The table lists 17 point defects in crystals that contain silicon with their defect formation energy and maximum shift of a host atom. We calculated these values with MACE-MPA-0, using MACE.

```
crystal,crystal structure,defect,defect formation energy (eV),max. shift of a host atom (Å)
Si3GeO8,Cmmm,"Ge-on-Si antisite (site 2 of 2), cell of 24 atoms",3.176,0.09
CoNiSi4,R-3m,"Co vacancy, cell of 23 atoms",2.928,0.13
TaSi2,P6_422,"H interstitial, cell of 28 atoms",0.919,0.14
Si2GeO6,C2,"Si-on-Ge antisite, cell of 36 atoms",-3.558,0.16
SiC,wurtzite,"Si vacancy, cell of 47 atoms",5.342,0.21
Si3N4,P6_3/m,"N-on-Si antisite, cell of 28 atoms",7.648,0.23
SiGe,wurtzite,"Si vacancy, cell of 35 atoms",2.128,0.25
Si2C,P3m1,"C-on-Si antisite (next to 4 C), cell of 24 atoms",3.226,0.27
SiPbC2,P-4m2,"Pb-on-Si antisite, cell of 32 atoms",3.702,0.32
V2CoNiSi2,R3m,"Ni vacancy, cell of 23 atoms",1.260,0.32
CoWSi4,P4/mmm,"W interstitial, cell of 25 atoms",0.863,0.48
SiGe3,Cm,"Ge vacancy (site 1 of 9), cell of 35 atoms",1.850,0.48
Si3Sn2,R3m,"O interstitial, cell of 31 atoms",-2.010,1.20
Si5Ge,C2/m,"Si interstitial, cell of 25 atoms",3.319,1.39
Si9GeSn4,R3m,"O interstitial, cell of 43 atoms",-3.115,1.67
Si,C2/m,"Si vacancy (site 4 of 4), cell of 47 atoms",2.276,1.91
Si2Ge3Sn,Cm,"Sn interstitial, cell of 37 atoms",2.558,2.58
```

Among these crystals, the defect formation energy is highest for the N-on-Si antisite in Si3N4 (7.648 eV). It is lowest for the Si-on-Ge antisite in Si2GeO6 (-3.558 eV). The defect formation energy and the maximum shift of a host atom show no clear relation in this table. All defects are neutral, and their energies are given for exchange of atoms with the pure elements.